Below are calculated values of the band gaps for 11 crystals that contain oxygen. The method is PBE+D3, and the program is CP2K. The structures used here come from an earlier relaxation with PBE. The mean atomic mass depends only on the formula, not on the calculations.

| crystal | band gap (eV) | mean atomic mass (u) |
|---|---|---|
| SnSiO4 (Pmn2_1) | 1.563 | 35.1 |
| Al3GaO6 (R-3) | 4.562 | 24.7 |
| NaLaO2 (I4_1/amd) | 3.076 | 48.5 |
| SnPbO3 (R32) | 1.375 | 74.8 |
| ZnCd3O4 (C2/m) | 0.000 | 58.3 |
| LaLuO3 (P3m1) | 4.140 | 72.4 |
| Mg2ZnCdO4 (P4/mmm) | 0.622 | 36.3 |
| Mg3Cd2O5 (Immm) | 1.296 | 37.8 |
| MgCdSn2O6 (R3) | 1.538 | 47.0 |
| SrSnO3 (I4/mcm) | 1.464 | 50.9 |
| Si2P2O (I4/mmm) | 0.000 | 26.8 |

Knowing the mean atomic mass of a crystal here says little about its band gap. The mean band gap is 0.864 eV for the 4 crystals that contain cadmium. It is 2.311 eV for the remaining crystals. With PBE+D3, band gaps usually come out smaller than in measurement.